Table of calculated net spin moment per atom and work function: films that contain manganese

The table lists the net spin moment per atom and work function of 8 films that contain manganese, calculated with PBE in VASP.

```
crystal,crystal structure,film,net moment per atom (μB),work function (eV)
MnSi(001),P2_13,6.8 Å,0.868,4.266
Mn3FeB4(001),–,"8 Å, Fe at the surface",0.871,4.775
Mn2HgS3(100),Imm2,6.1 Å,1.650,4.732
Mn2FeSn(100),Ama2,4.3 Å,2.332,4.356
NbMn(010),Cmmm,4.5 Å,0.427,4.347
MnFe2Co(110),P4mm,4.0 Å,2.752,4.371
VMnNi4Si2(110),–,"8 Å, V at the surface",0.696,4.595
Mn2AlSb(001),P2_1,4.9 Å,1.546,4.346
```

In this table, the work function and the net spin moment per atom show no clear relation. The net spin moment per atom ranges from 0.427 μB for NbMn(010) to 2.752 μB for MnFe2Co(110).